**A table of mean nearest-neighbour distance, band gap and ionisation energy for films that contain zinc**

Using PBE as implemented in VASP, we computed the mean nearest-neighbour distance, band gap and ionisation energy of 8 films that contain zinc, and the table shows them side by side.

| crystal | crystal structure | film | mean nearest-neighbour distance (Å) | band gap (eV) | ionisation energy (eV) |
|---|---|---|---|---|---|
| Zn2CdO3(010) | Imm2 | 20.4 Å | 2.01 | 0.5 | 6.064 |
| ZnGeN2(100) | Pna2_1 | 13.8 Å | 1.88 | 1.0 | 5.447 |
| ZnO(10-10) | wurtzite | 8.5 Å | 1.93 | 1.0 | 5.811 |
| ZnCdHg2S4(010) | Cm | 10.3 Å | 2.43 | 1.1 | 5.789 |
| Zn4CdSe5(100) | I-4m2 | 6.2 Å | 2.47 | 1.6 | 5.584 |
| ZnTe(110) | zinc blende | 8.7 Å | 2.63 | 1.7 | 5.233 |
| MgZnO2(100) | C2/m | 19.3 Å | 2.13 | 2.1 | 5.149 |
| Mg3ZnO4(11-20) | P3m1 | 4.9 Å | 1.92 | 2.3 | 5.347 |

Crystals with a higher ionisation energy tend to have a smaller band gap. The rule does not hold for every pair. ZnCdHg2S4(010) has a higher ionisation energy than ZnGeN2(100) (5.789 eV against 5.447 eV), yet a larger band gap (1.1 eV against 1.0 eV). Among the 3 crystals that contain cadmium, the mean ionisation energy is 5.812 eV, compared with 5.397 eV among the others. The highest ionisation energy in the table belongs to Zn2CdO3(010), at 6.064 eV, and the lowest ionisation energy to MgZnO2(100), at 5.149 eV.